**Transverse speed of sound, density, bulk modulus and volume per atom for a set of crystals that contain hafnium**

This entry records calculated transverse speed of sound, density, bulk modulus and volume per atom for 11 crystals that contain hafnium. All values were obtained with PET-OMat-S as implemented in UPET.

| crystal | transverse speed of sound (km/s) | density (g/cm³) | bulk modulus (GPa) | volume per atom (Å³) |
|---|---|---|---|---|
| HfVSi (half-Heusler) | 1.37 | 7.490 | 79.7 | 19.0 |
| Hf2CoPd (Heusler) | 1.47 | 12.708 | 151.1 | 17.1 |
| Ba2Mg3ZrHfCo2 (Pm) | 1.92 | 5.367 | 38.5 | 25.3 |
| ZrHfSn2O8 (Pm) | 2.19 | 4.608 | 34.6 | 19.1 |
| Hf2GeN4 (Pm) | 2.24 | 7.613 | 120.6 | 15.1 |
| HfCo4Ge6 (I-42m) | 2.80 | 8.544 | 135.5 | 15.0 |
| ZrHfMoN3 (P-3m1) | 3.04 | 9.995 | 257.0 | 11.3 |
| Hf2Nb3N5 (R-3m) | 3.08 | 10.366 | 271.1 | 11.3 |
| HfTiNbRuN4 (P2/m) | 3.31 | 9.314 | 267.0 | 10.6 |
| Hf5CN4 (R-3m) | 3.31 | 13.464 | 249.1 | 11.8 |
| HfTa2C3 (Immm) | 3.72 | 13.756 | 286.1 | 11.6 |

The transverse speed of sound ranges from 1.37 km/s for HfVSi to 3.72 km/s for HfTa2C3. There is a general tendency for the transverse speed of sound to be lower in crystals whose volume per atom is larger. The tendency does not hold for Hf5CN4 and ZrHfMoN3. Although the volume per atom of Hf5CN4 is larger (11.8 Å³, compared with 11.3 Å³), its transverse speed of sound of 3.31 km/s is higher than the 3.04 km/s of ZrHfMoN3. Another exception concerns Ba2Mg3ZrHfCo2 and HfVSi. Of the two, Ba2Mg3ZrHfCo2 has the larger volume per atom, 25.3 Å³ as opposed to 19.0 Å³. Its transverse speed of sound, however, is higher than that of HfVSi, at 1.92 km/s against 1.37 km/s. The mean transverse speed of sound is 3.00 km/s among the 5 crystals that contain nitrogen and 2.25 km/s among those that do not.